**Crystals that contain aluminium: shear modulus and bulk modulus**

We calculate the shear modulus and bulk modulus of 8 crystals that contain aluminium. We use MACE-MPA-0+D3(BJ) and run the calculations in MACE. The table below shows the results. The formula fixes the mean atomic mass. The calculations do not produce it.

\begin{tabular}{lrrrr}
\hline
crystal & structure & shear modulus (GPa) & mean atomic mass (u) & bulk modulus (GPa) \\
\hline
Al2Ga2SbAs3 & Cmm2 & 30.89 & 67 & 70.80 \\
AlGaP2Se8 & C2 & 13.27 & 66 & 27.63 \\
AlInO2 & I4mm & 40.21 & 43 & 104.25 \\
LaNb2AlO8 & C2 & 46.98 & 40 & 94.57 \\
Zn2AlGa2InO8 & C2/m & 73.65 & 39 & 169.86 \\
YAlO3 & P6\_3/mmc & 82.16 & 33 & 177.12 \\
Al3InO6 & Pc & 116.00 & 29 & 218.81 \\
MgAl4CdO8 & F-43m & 74.89 & 27 & 186.61 \\
\hline
\end{tabular}

Crystals with a higher shear modulus mostly have a higher bulk modulus as well. AlInO2 has a shear modulus of 40.21 GPa and a bulk modulus of 104.25 GPa. LaNb2AlO8 has a higher shear modulus, 46.98 GPa. Its bulk modulus, 94.57 GPa, is nonetheless lower. This pair goes against the trend.